### Computed density of states near the Fermi level and defect formation energy for a set of carbon interstitials in crystals that contain platinum

What follows is a table of 7 carbon interstitials in crystals that contain platinum together with their density of states near the Fermi level and defect formation energy, each value calculated with PBEsol in the unnamed code.

```
crystal   crystal structure                            defect  DOS within 0.4 eV of the Fermi level (states/eV per atom)  defect formation energy (eV)
LaPt2Si2             I4/mmm  C interstitial, cell of 26 atoms                                                      0.414                         0.557
Co2NiPt                Pmmm  C interstitial, cell of 33 atoms                                                      1.125                         1.289
BaPtSi3                I4mm  C interstitial, cell of 26 atoms                                                      0.328                         1.654
MnPt8                I4/mmm  C interstitial, cell of 28 atoms                                                      1.047                         2.120
Al4CuPt                R-3m  C interstitial, cell of 25 atoms                                                      0.316                         2.532
Ni3PtSi4                 Pm  C interstitial, cell of 33 atoms                                                      0.309                         2.867
Pt4Si3Ge                 Pm  C interstitial, cell of 33 atoms                                                      0.247                         3.248
```

Of the crystals in the table, the C interstitial in Co2NiPt has the highest density of states near the Fermi level, at 1.125 states/eV per atom, and the C interstitial in Pt4Si3Ge the lowest density of states near the Fermi level, at 0.247 states/eV per atom. For most pairs of crystals in the table, the one whose defect formation energy is higher has the lower density of states near the Fermi level. One exception is the C interstitial in Co2NiPt compared with the C interstitial in LaPt2Si2. Although the defect formation energy of the C interstitial in Co2NiPt is higher, at 1.289 eV against 0.557 eV, its density of states near the Fermi level of 1.125 states/eV per atom is higher than the 0.414 states/eV per atom of the C interstitial in LaPt2Si2.

Here the defects carry no charge, and their energies are stated relative to exchanging atoms with the pure elements.